## Results for crystals of space group Imma that contain aluminium: lattice parameter b and mean nearest-neighbour distance

We calculate lattice parameter b and mean nearest-neighbour distance for 18 crystals of space group Imma that contain aluminium with PBE, using VASP, and list them below. The formula alone fixes the mean atomic mass, so no calculation enters that column.

```
crystal    b (Å)  mean atomic mass (u)  mean nearest-neighbour distance (Å)
AlIn       8.956                  70.9                                 3.12
Sc2AlInN4  8.889                  36.0                                 2.18
MgAl       8.483                  25.6                                 2.99
AlCu       7.696                  45.3                                 2.59
LaAlO3     7.622                  42.8                                 2.03
AlInO3     7.600                  38.0                                 1.96
MgAlInS4   7.524                  42.0                                 2.48
YAlO3      7.501                  32.8                                 1.97
CrAlCdS4   7.336                  45.7                                 2.44
CsAlSO     7.317                  52.0                                 2.33
MnAlInCo   6.700                  63.9                                 2.67
AlGaH6     6.522                  12.8                                 1.74
AlInCdO4   6.434                  45.5                                 2.03
LuAlSn     6.253                 106.9                                 2.93
ZnAlInO4   6.199                  38.7                                 1.99
MgAlInO4   6.189                  32.9                                 1.99
MgAlGaO4   5.913                  26.4                                 1.96
LaAlRu     5.910                  89.0                                 2.75
```

At the top in mean nearest-neighbour distance stands AlIn with 3.12 Å, at the bottom AlGaH6 with 1.74 Å. As a rule, where the mean nearest-neighbour distance is larger, the mean atomic mass is higher too. Compare MgAl with AlInCdO4: the mean nearest-neighbour distance of MgAl is larger at 2.99 Å (against 2.03 Å), but its mean atomic mass of 25.6 u is lower than the 45.5 u of AlInCdO4.